Each row of the table is one of 14 single layers, and the columns give its density of states near the Fermi level and work function. The numbers were calculated in GPAW with LDA. Before these calculations, all structures had been relaxed with rev-vdW-DF2.

| crystal | DOS within 0.2 eV of the Fermi level (states/eV per atom) | work function (eV) |
|---|---|---|
| TaMoO4 | 0.3 | 7.88 |
| FeClO | 1.2 | 6.22 |
| FeCuCl4 | 0.6 | 6.21 |
| VFeBr6 | 1.5 | 5.97 |
| NiSBr | 0.6 | 5.67 |
| TaSnSe4 | 0.4 | 5.63 |
| MnSeS | 0.5 | 5.60 |
| CrPt3Se8 | 0.5 | 5.54 |
| FeI2 | 1.3 | 5.14 |
| MnPSe3 | 0.4 | 4.85 |
| VGe2As | 0.4 | 4.72 |
| ReMoSe4 | 0.4 | 4.62 |
| Ga2FeS4 | 0.7 | 4.35 |
| NbBiCl | 0.6 | 4.10 |

The largest work function here is that of TaMoO4, 7.88 eV, and the smallest is that of NbBiCl, 4.10 eV. Knowing the work function of a crystal in this table tells you little about its density of states near the Fermi level. A nearly equal work function does not mean a similar density of states near the Fermi level. FeClO has 6.22 eV and 1.2 states/eV per atom, FeCuCl4 has 6.21 eV and 0.6 states/eV per atom.